**Minimum direct gaps for crystals that contain sulfur**

The table gives minimum direct gaps for 7 crystals that contain sulfur, calculated with revPBE+D3(BJ) in CP2K. Geometries come from an earlier relaxation with PBE+D3(BJ). The mean atomic mass comes from the formula, not from the calculations.

| crystal | structure | minimum direct gap (eV) | mean atomic mass (u) |
|---|---|---|---|
| SiS2 | Ibam | 3.027 | 31 |
| HgSO4 | Pmn2_1 | 1.826 | 49 |
| Ga2SeS | R3m | 1.149 | 63 |
| Ga7InSe7S | P3m1 | 0.810 | 74 |
| Sb2S3 | C2/m | 0.788 | 68 |
| In6Se5S | Cm | 0.425 | 93 |
| BiSb3Te4S2 | Cm | 0.161 | 115 |

The minimum direct gap ranges from 0.161 eV for BiSb3Te4S2 to 3.027 eV for SiS2. As a rule, though with exceptions, a crystal with a larger minimum direct gap here has a lower mean atomic mass. Ga7InSe7S goes against this. Its minimum direct gap is larger than that of Sb2S3 (0.810 eV against 0.788 eV), yet its mean atomic mass is higher (74 u against 68 u).